# Calculated effective electron mass and minimum direct gap of crystals that contain zirconium

The table lists the effective electron mass and minimum direct gap of 8 crystals that contain zirconium, calculated with vdW-DF-C09 in SIESTA 5.4.2. All calculations start from geometries previously relaxed with PBE. The mean atomic mass column follows from the formulas and is not an outcome of the calculations.

<table>
<tr><th>crystal</th><th>electron mass (mₑ)</th><th>mean atomic mass (u)</th><th>minimum direct gap (eV)</th></tr>
<tr><td>Ba2ZrSnO6 (P4/mmm)</td><td>0.4</td><td>58</td><td>2.961</td></tr>
<tr><td>Ba2ZrPbO6 (P4/mmm)</td><td>0.3</td><td>67</td><td>1.319</td></tr>
<tr><td>ZrHf3S8 (P-4m2)</td><td>0.5</td><td>74</td><td>0.605</td></tr>
<tr><td>KLaZr2O6 (Imm2)</td><td>1.0</td><td>46</td><td>3.583</td></tr>
<tr><td>Ba2ZrHfO6 (P4/mmm)</td><td>0.5</td><td>64</td><td>3.263</td></tr>
<tr><td>Sr2ZrSnO6 (Amm2)</td><td>0.3</td><td>48</td><td>2.501</td></tr>
<tr><td>Ba2ZrTiO6 (P4/mmm)</td><td>0.6</td><td>51</td><td>2.245</td></tr>
<tr><td>ZrSi3O8 (R3m)</td><td>0.7</td><td>25</td><td>4.646</td></tr>
</table>

In general, the minimum direct gap is smaller where the mean atomic mass is higher, although the trend is not strict. The tendency does not hold for Ba2ZrHfO6 and Sr2ZrSnO6. Although Ba2ZrHfO6 has a higher mean atomic mass (64 u, against 48 u for Sr2ZrSnO6), its minimum direct gap of 3.263 eV is larger than the 2.501 eV of Sr2ZrSnO6.